## Crystals that contain oxygen: calculated densities

For 11 crystals that contain oxygen, the densities listed here were calculated with revPBE+D3(BJ), using VASP 6.6.1. Only the mean atomic mass was not calculated, since it follows directly from the formula.

| crystal | mean atomic mass (u) | density (g/cm³) |
|---|---|---|
| Al2O3 (R-3) | 20.39 | 3.78 |
| VO2 (rutile) | 27.65 | 4.69 |
| NiO (rock salt) | 37.35 | 6.71 |
| CoO (rock salt) | 37.47 | 6.65 |
| BaTiO3 (P4mm) | 46.64 | 5.92 |
| BaTiO3 (cubic perovskite) | 46.64 | 6.02 |
| SnO2 (P4_2/mnm) | 50.24 | 6.73 |
| WO3 (P4/nmm) | 57.96 | 6.72 |
| CoPtO2 (R-3m) | 71.50 | 11.58 |
| Sr3SnO (Pm-3m) | 79.51 | 4.93 |
| HgO (CsCl type) | 108.29 | 13.32 |

Across the table, the density is highest for HgO (13.32 g/cm³) and lowest for Al2O3 (3.78 g/cm³). Crystals with a higher density mostly have a higher mean atomic mass as well. An exception appears with NiO and Sr3SnO. Although NiO has the higher density (6.71 g/cm³ against 4.93 g/cm³), its mean atomic mass of 37.35 u is lower than the 79.51 u of Sr3SnO. Compared with NiO, Sr3SnO has the heavier atoms, yet its volume per atom of 26.8 Å³, against 9.2 Å³, is enough to make it the less dense of the two.